Calculations with PBE, performed in GPAW 26.7.0, provide the maximum atomic spin moment and degree of spin polarisation near the Fermi level of 11 crystals that contain cobalt, which are shown in the table.

```
crystal               max. spin moment of an atom (μB)  degree of spin polarisation (%)
Fe4Co3Pd (P4/mmm)                                 2.82                               64
CoPb2TeO6 (Fm-3m)                                 2.49                               99
CsCoCl3 (P6_3/mmc)                                2.44                              100
CoNi2Cu3 (Pmmm)                                   1.76                               54
Co3NiCu2 (Cm)                                     1.71                               66
Co3Ir (Cu3Au type)                                1.64                               31
CoCu7 (Pmmm)                                      1.51                               44
Ti2Co5NiMo2 (P4/mmm)                              1.35                               11
AlCo4Ge (P-6m2)                                   1.07                               64
Al2CoNi2Ge (P4mm)                                 0.63                                4
TaCo4W (F-43m)                                    0.32                               17
```

The maximum atomic spin moment and the degree of spin polarisation near the Fermi level tend to rise together: most crystals with a larger maximum atomic spin moment also have a higher degree of spin polarisation near the Fermi level. A case that does not fit is that of Co3Ir and AlCo4Ge. The maximum atomic spin moment is 1.64 μB for Co3Ir and 1.07 μB for AlCo4Ge, and the degree of spin polarisation near the Fermi level is 31 % and 64 %, so the crystal with the larger maximum atomic spin moment here has the lower degree of spin polarisation near the Fermi level. The highest degree of spin polarisation near the Fermi level in the table belongs to CsCoCl3 (100 %), while Al2CoNi2Ge has the lowest (4 %).